The numbers below are calculated, not measured. They give formation energy, density and volume per atom for 13 crystals that contain hafnium, from PBEsol runs in the unnamed plane-wave code. The mean atomic mass follows from the formula alone. The calculations don't give it.

```
crystal	mean atomic mass (u)	formation energy (eV/atom)	density (g/cm³)	volume per atom (Å³)
HfTiO4 (I4_1md)	48	-3.290	7.050	11.40
Hf2SiGeO8 (I-4)	49	-2.924	8.119	9.98
HfTiMo2Si8 (Pm)	54	-0.435	6.150	14.47
HfSn3O8 (R-3m)	55	-2.004	8.411	10.90
HfTa3Nb2N6 (P3m1)	83	-1.228	12.901	10.63
ZrHf2TiN2 (Amm2)	87	-1.358	10.014	14.48
HfNi3 (P6_3/mmc)	89	-0.545	11.837	12.44
ZrHfW2Si4 (Pm)	94	-0.458	10.058	15.47
Hf2TaN3 (P-6m2)	97	-1.416	14.200	11.30
Hf4WSi5 (R-3m)	104	-0.394	9.631	17.90
Hf2CoCuGe2 (R3m)	104	-0.582	10.508	16.45
Hf3TaSiGe (Ama2)	136	-0.694	12.733	17.76
ScHf5 (P-62m)	156	-0.015	11.943	21.72
```

Mean atomic mass and volume per atom tend to go together. Where the mean atomic mass is higher, the volume per atom is usually larger too. The trend breaks for HfTa3Nb2N6 and HfTiO4. Their mean atomic masses are 83 u and 48 u, their volumes per atom 10.63 Å³ and 11.40 Å³. So HfTa3Nb2N6 has the higher mean atomic mass but a smaller volume per atom. ScHf5 has the largest volume per atom, at 21.72 Å³. Hf2SiGeO8 has the smallest, at 9.98 Å³. Not all of these crystals may be possible to make. The calculations do not show that, and some exist only on paper.